A comparison of longitudinal speed of sound, density and lattice parameter b across crystals of space group P1

This table summarises the longitudinal speed of sound, density and lattice parameter b of 12 crystals of space group P1. The values are not measured but were calculated with Stillinger-Weber in LAMMPS. The column of mean atomic mass is obtained from the formula of each crystal rather than from the calculations.

| crystal | longitudinal speed of sound (km/s) | density (g/cm³) | b (Å) | mean atomic mass (u) |
|---|---|---|---|---|
| Zn3Cd2HgS6 | 4.6 | 5.06 | 6.888 | 67.8 |
| Zn2CdSe2S | 4.7 | 5.13 | 6.995 | 72.2 |
| Cd4TeSeS2 | 4.2 | 5.41 | 7.409 | 90.0 |
| Zn4Hg5Te6S3 | 3.5 | 6.97 | 7.430 | 118.1 |
| Zn2Cd4Te5S | 3.8 | 5.71 | 7.623 | 104.2 |
| Zn4TeSe2S | 4.9 | 5.10 | 7.764 | 72.4 |
| ZnCdHgTe3 | 3.3 | 6.60 | 7.769 | 126.9 |
| Cd4HgTe4Se | 3.4 | 6.31 | 7.842 | 124.0 |
| Zn2CdHgS4 | 4.6 | 5.33 | 7.954 | 71.5 |
| Cd4TeSe2S | 4.0 | 5.60 | 8.268 | 95.9 |
| Cd12TeSeS10 | 4.7 | 5.04 | 8.344 | 78.2 |
| Cd5Hg3Te6SeS | 3.3 | 6.65 | 8.913 | 127.5 |

A higher density is, for the most part, accompanied by a lower longitudinal speed of sound. Zn2CdSe2S departs from this tendency. Its density is higher than that of Zn3Cd2HgS6 (5.13 g/cm³ against 5.06 g/cm³), yet its longitudinal speed of sound is higher (4.7 km/s against 4.6 km/s). Another such case is that of Zn4Hg5Te6S3 and ZnCdHgTe3. The density of Zn4Hg5Te6S3, 6.97 g/cm³, is higher than that of ZnCdHgTe3, 6.60 g/cm³, whereas the longitudinal speed of sound of Zn4Hg5Te6S3 (3.5 km/s) is higher than that of ZnCdHgTe3 (3.3 km/s). The mean longitudinal speed of sound is 3.9 km/s among the 9 crystals that contain tellurium and 4.6 km/s among those that do not.